The band gaps of 6 crystals of space group Immm that contain oxygen were calculated with WC in SIESTA 5.4.2 and are gathered in the table that follows. All structures were first relaxed with PBE, and the properties were then calculated on those geometries. Mean atomic masses are listed for reference. They follow from the formulas rather than from the calculations.

| crystal | band gap (eV) | mean atomic mass (u) |
|---|---|---|
| ZrHf2O6 | 3.40 | 60.47 |
| Mg2ZnO3 | 2.71 | 27.00 |
| Zr2TiO6 | 1.72 | 36.26 |
| GeSn3O8 | 0.29 | 46.40 |
| Ag2PdO2 | 0.00 | 70.83 |
| Mg2CuO3 | 0.00 | 26.69 |

The band gap and the mean atomic mass show no clear relation in this table.